Calculated Debye temperature, elastic constant C12 and elastic constant C13 of crystals that contain titanium

Listed below are the Debye temperature, elastic constant C12 and elastic constant C13 of 15 crystals that contain titanium, as obtained from calculations at the SevenNet-0 level with SevenNet. The mean atomic mass given in the table is not a calculated quantity. It follows directly from the chemical formula.

```
crystal     structure  mean atomic mass (u)  elastic Debye temperature (K)  C12 (GPa)  C13 (GPa)
TiMo2CN2        P-6m2                 46.63                          558.8        211     243.95
TiCrC2           R-3m                 30.97                          685.8        170     230.80
HfTi2C3         P-3m1                 51.71                          633.5        147     180.01
TiNb2O6         P-3m1                 36.63                          525.9        148     169.58
TiB2           P6/mmm                 23.16                          899.2        210     151.22
TiNi8Si6Ge         R3                 47.41                          282.8        166     145.70
Ti2SiGeO8         I-4                 27.04                          510.7        212     131.89
Ti2CN          P4/mmm                 30.44                          859.0        196     128.31
ZrTi2NbN4      P4/mmm                 41.99                          636.1        310     127.78
Ti2TaSi2       P4/mbm                 66.57                          424.7        126     122.42
Ti2RuBiO6          R3                 50.18                          311.9        110     105.01
TiTaO4          I-4m2                 48.80                          339.6        209     101.36
Ba2ZrTiO6        P4mm                 50.97                          498.2         87      80.67
LiTi2InO6          R3                 31.35                          514.7        104      66.84
BaTiTe3      P6_3/mmc                113.60                           80.1         32      22.80
```

For most pairs of crystals in the table, the one with the higher mean atomic mass has the lower Debye temperature. ZrTi2NbN4 and Ti2SiGeO8 go against this tendency. ZrTi2NbN4 has the higher mean atomic mass of the two (41.99 u against 27.04 u). Yet its Debye temperature is higher: 636.1 K against 510.7 K. TiB2 shows the highest Debye temperature in the set, 899.2 K, while the lowest Debye temperature, 80.1 K, is found for BaTiTe3.